Density and mean nearest-neighbour distance of crystals that contain tungsten

Calculated data: density and mean nearest-neighbour distance of 10 crystals that contain tungsten. Method: PBEsol. Program: Quantum ESPRESSO 7.5. Mean atomic mass does not depend on the calculations. The formula fixes it.

<table>
<tr><th>crystal</th><th>density (g/cm³)</th><th>mean atomic mass (u)</th><th>mean nearest-neighbour distance (Å)</th></tr>
<tr><td>TaW (CsCl type)</td><td>18.4</td><td>182.39</td><td>2.777</td></tr>
<tr><td>Ir2RuW (Pmm2)</td><td>19.6</td><td>167.34</td><td>2.683</td></tr>
<tr><td>VW (I4_1/amd)</td><td>13.6</td><td>117.39</td><td>2.654</td></tr>
<tr><td>ZrWSi (Ima2)</td><td>10.3</td><td>101.05</td><td>2.608</td></tr>
<tr><td>WN (NiAs type)</td><td>16.5</td><td>98.92</td><td>2.175</td></tr>
<tr><td>Hf2W3N5 (R-3m)</td><td>15.4</td><td>97.85</td><td>2.184</td></tr>
<tr><td>W2Si3Ge (Amm2)</td><td>10.6</td><td>87.43</td><td>2.607</td></tr>
<tr><td>TiWSiGe (Pmm2)</td><td>9.3</td><td>83.11</td><td>2.607</td></tr>
<tr><td>VWC (P3m1)</td><td>11.9</td><td>82.26</td><td>2.043</td></tr>
<tr><td>Nb2WCN2 (P3m1)</td><td>10.7</td><td>68.28</td><td>2.188</td></tr>
</table>

Mean nearest-neighbour distance ranges from 2.043 Å for VWC to 2.777 Å for TaW. The mean nearest-neighbour distance follows the mean atomic mass in most cases. A higher mean atomic mass tends to mean a larger mean nearest-neighbour distance. WN goes against this: its mean atomic mass is higher than that of TiWSiGe (98.92 u against 83.11 u), yet its mean nearest-neighbour distance is smaller (2.175 Å against 2.607 Å).